Table of formation energy, lattice parameter a and elastic constant C11 for crystals with the cubic Laves structure

The table below lists the formation energy, lattice parameter a and elastic constant C11 of 7 crystals with the cubic Laves structure, all calculated with MACE-MPA-0 in MACE 0.3.16.

```
crystal  formation energy (eV/atom)   a (Å)  C11 (GPa)
CsZn2                        0.2424  9.0637         22
Mg2Hf                        0.2159  8.0177        125
LiAg2                       -0.0909  7.8692         64
ThRu2                       -0.3155  7.6840        194
ZrMo2                       -0.1361  7.6055        228
TiMo2                        0.0239  7.3705        278
Co2Mo                        0.0413  6.6096        312
```

As a rule of thumb for this table, the lattice parameter a is smaller in crystals whose elastic constant C11 is higher. Mg2Hf and LiAg2 go against this. Although Mg2Hf has the higher elastic constant C11 of the two, 125 GPa against 64 GPa, its lattice parameter a is larger, 8.0177 Å against 7.8692 Å. The elastic constant C11 spans from 22 GPa for CsZn2 to 312 GPa for Co2Mo.